Density of states near the Fermi level, volume per atom and lattice parameter b for crystals of space group Pm that contain silicon

SIESTA 5.4.2 was used with RPBE to calculate the density of states near the Fermi level, volume per atom and lattice parameter b of the 6 crystals of space group Pm that contain silicon tabulated below.

| crystal | DOS within 0.2 eV of the Fermi level (states/eV per atom) | volume per atom (Å³) | b (Å) |
|---|---|---|---|
| ZrTa3Si4 | 0.532 | 16.144 | 3.82 |
| Co2Ni2PtSi3 | 0.696 | 12.724 | 2.77 |
| VCo2Ni2Si3 | 0.534 | 12.005 | 3.92 |
| NiPtSi | 0.255 | 13.419 | 3.55 |
| ZrNb3Si4 | 0.569 | 16.294 | 3.78 |
| Ru4Si3Ge | 0.742 | 14.341 | 3.01 |

Within this table, volume per atom and density of states near the Fermi level show no clear relationship.